Exercise: density, mean nearest-neighbour distance, formation energy and minimum direct gap for a set of crystals that contain calcium

Consider the following 9 crystals that contain calcium. Their density, mean nearest-neighbour distance, formation energy and minimum direct gap were calculated using SIESTA at the PW91 level, and the results are given in the table.

<table>
<tr><th>crystal</th><th>structure</th><th>density (g/cm³)</th><th>mean nearest-neighbour distance (Å)</th><th>formation energy (eV/atom)</th><th>minimum direct gap (eV)</th></tr>
<tr><td>CaMg2Bi2</td><td>P-3m1</td><td>5.44</td><td>3.037</td><td>-0.586</td><td>0.454</td></tr>
<tr><td>CaH2</td><td>Pnma</td><td>1.97</td><td>2.285</td><td>-0.693</td><td>3.729</td></tr>
<tr><td>SrCaSn2O6</td><td>P4/mmm</td><td>5.51</td><td>2.225</td><td>-2.126</td><td>0.712</td></tr>
<tr><td>CaBr2</td><td>Pnnm</td><td>3.30</td><td>2.911</td><td>-2.304</td><td>4.556</td></tr>
<tr><td>CaZrAl2O6</td><td>P4/mmm</td><td>4.66</td><td>1.987</td><td>-3.159</td><td>2.395</td></tr>
<tr><td>BaCaTi2O6</td><td>P4/mmm</td><td>4.95</td><td>2.137</td><td>-3.279</td><td>1.851</td></tr>
<tr><td>BaCaTi2O6</td><td>P4mm</td><td>4.86</td><td>2.045</td><td>-3.359</td><td>1.966</td></tr>
<tr><td>SrCaHf2O6</td><td>P4/mmm</td><td>6.87</td><td>2.232</td><td>-3.442</td><td>3.712</td></tr>
<tr><td>CaLiAlF6</td><td>P312</td><td>2.89</td><td>1.910</td><td>-3.730</td><td>7.787</td></tr>
</table>

At one end of the range of minimum direct gaps stands CaLiAlF6, with 7.787 eV. At the other end is CaMg2Bi2, with 0.454 eV. Crystals with a higher density tend, on the whole, to have a smaller minimum direct gap. Compare SrCaHf2O6 with BaCaTi2O6 (P4/mmm): SrCaHf2O6 has the higher density, 6.87 g/cm³ as against 4.95 g/cm³, and yet its minimum direct gap (3.712 eV) is larger than that of BaCaTi2O6 (P4/mmm) (1.851 eV).